Calculated density, formation energy and mean nearest-neighbour distance of crystals of space group Imm2 that contain tellurium

For 9 crystals of space group Imm2 that contain tellurium, the table reports density, formation energy and mean nearest-neighbour distance as obtained from calculations with MACE-MPA-0. These calculations were carried out in MACE 0.3.16. The mean atomic mass is not a calculated result. It follows directly from the chemical formula.

```
crystal     density (g/cm³)  formation energy (eV/atom)  mean atomic mass (u)  mean nearest-neighbour distance (Å)
Mg2PbTe2Se              4.5                      -0.732                 98.33                               2.7944
MgZnHgTe3               5.5                      -0.509                112.18                               2.7725
TiSnAs2Te2              6.3                      -0.313                 95.27                               2.7637
Zn2Cd3Te5               5.4                      -0.485                110.60                               2.7568
Cd3Te2Se                5.4                      -0.534                111.90                               2.7567
Zn2Hg3Te5               6.7                      -0.301                137.05                               2.7532
MgZn2Te3                4.7                      -0.623                 89.64                               2.7064
CaZn2TeS2               3.7                      -0.942                 60.43                               2.5038
GeAs2Te2S2              5.1                       0.012                 77.40                               2.4828
```

Where the formation energy is higher, the density is usually higher as well. GeAs2Te2S2 runs against this tendency when compared with MgZnHgTe3. Its formation energy is higher, with 0.012 eV/atom as opposed to -0.509 eV/atom. Its density, however, is lower, with 5.1 g/cm³ as opposed to 5.5 g/cm³. At 0.012 eV/atom, the formation energy of GeAs2Te2S2 is the highest in the set. At -0.942 eV/atom, that of CaZn2TeS2 is the lowest.